# A table of band gap and electron affinity for films that contain aluminium

For 13 films that contain aluminium, the band gap and electron affinity were calculated with PW91 in VASP, and the table gathers the results. These calculations start from structures that had already been relaxed with PBEsol.

\begin{tabular}{lrrrr}
\hline
crystal & crystal structure & film & band gap (eV) & electron affinity (eV) \\
\hline
AlNO4(100) & P2\_1 & 11.6 Å & 1.99 & 5.42 \\
LiAlBr4(100) & Cmmm & 8.4 Å & 1.50 & 4.68 \\
Al2AsP(11-20) & R3m & 9.9 Å & 0.86 & 4.67 \\
Al6SbAs3P2(10-10) & P31m & 6.0 Å & 0.88 & 4.51 \\
GaAlP2(11-20) & R3m & 11.6 Å & 1.17 & 4.41 \\
InAlN2(110) & I-42d & 10.0 Å & 1.05 & 4.31 \\
AlIn2P3(010) & Imm2 & 18.2 Å & 1.26 & 4.06 \\
Al2S3(10-10) & R-3c & 7.0 Å & 2.23 & 4.06 \\
Al2Ga3InSb6(10-10) & P31m & 19.7 Å & 0.61 & 4.00 \\
AlB2N3(100) & I-4m2 & 8.1 Å & 1.43 & 3.96 \\
Al5Ga2N7(110) & – & 11 Å, Ga at the surface & 2.45 & 3.57 \\
ScAlN2(010) & C2/m & 4.5 Å & 0.38 & 3.44 \\
Sc2AlN3(100) & Cmc2\_1 & 16.0 Å & 0.89 & 1.84 \\
\hline
\end{tabular}

There is no obvious trend linking electron affinity to band gap among these crystals. Similar electron affinities, 4.06 eV for Al2S3(10-10) and 4.00 eV for Al2Ga3InSb6(10-10), go here with clearly different band gaps, 2.23 eV and 0.61 eV.